### The band gap, mean nearest-neighbour distance and density of crystals that contain antimony

Using CP2K 2026.2 at the PBE+D4 level, we calculated the band gap, mean nearest-neighbour distance and density of 13 crystals that contain antimony. The table summarizes the results. The mean atomic mass requires no calculation, as the formula determines it.

\begin{tabular}{lrrrr}
\hline
crystal & band gap (eV) & mean nearest-neighbour distance (Å) & density (g/cm³) & mean atomic mass (u) \\
\hline
Al3BSb2As2 (Amm2) & 0.000 & 2.373 & 4.3 & 61 \\
AlSb (wurtzite) & 1.032 & 2.662 & 4.2 & 74 \\
AlGa2Sb3 (P3m1) & 0.256 & 2.659 & 5.1 & 89 \\
Ca3SbN (Pm-3m) & 0.338 & 2.624 & 3.7 & 51 \\
Al4SbAsP2 (R3m) & 0.319 & 2.415 & 3.3 & 46 \\
Bi3SbTe6 (Cm) & 0.153 & 3.083 & 7.5 & 151 \\
GaIn2SbAs2 (I-4m2) & 0.000 & 2.616 & 5.5 & 95 \\
B2SbP (P-4m2) & 0.615 & 2.060 & 5.0 & 44 \\
AlGa2Sb3 (P6\_3mc) & 0.234 & 2.659 & 5.1 & 89 \\
AlGa2SbAs2 (I-4m2) & 0.317 & 2.505 & 4.9 & 73 \\
AlGaSbP (R3m) & 0.325 & 2.441 & 4.3 & 62 \\
Ga6Sb3AsP2 (Pmm2) & 0.146 & 2.501 & 5.1 & 77 \\
InBSbN (P3m1) & 0.000 & 1.902 & 6.2 & 65 \\
\hline
\end{tabular}

A nearly equal density does not imply a similar band gap: B2SbP and Ga6Sb3AsP2 show 5.0 g/cm³ and 5.1 g/cm³, but 0.615 eV and 0.146 eV. In most cases, the band gap is smaller where the density is higher. The trend does not hold for AlGa2Sb3 (P3m1) and Al3BSb2As2. Although the density of AlGa2Sb3 (P3m1) is higher (5.1 g/cm³ versus 4.3 g/cm³), its band gap, 0.256 eV, is larger than that of Al3BSb2As2, 0.000 eV. The comparison of B2SbP with Al4SbAsP2 shows the same kind of deviation, as B2SbP has a higher density, 5.0 g/cm³ compared with 3.3 g/cm³, and nevertheless a larger band gap, 0.615 eV compared with 0.319 eV. Band gaps calculated with PBE+D4 are usually smaller than measured values.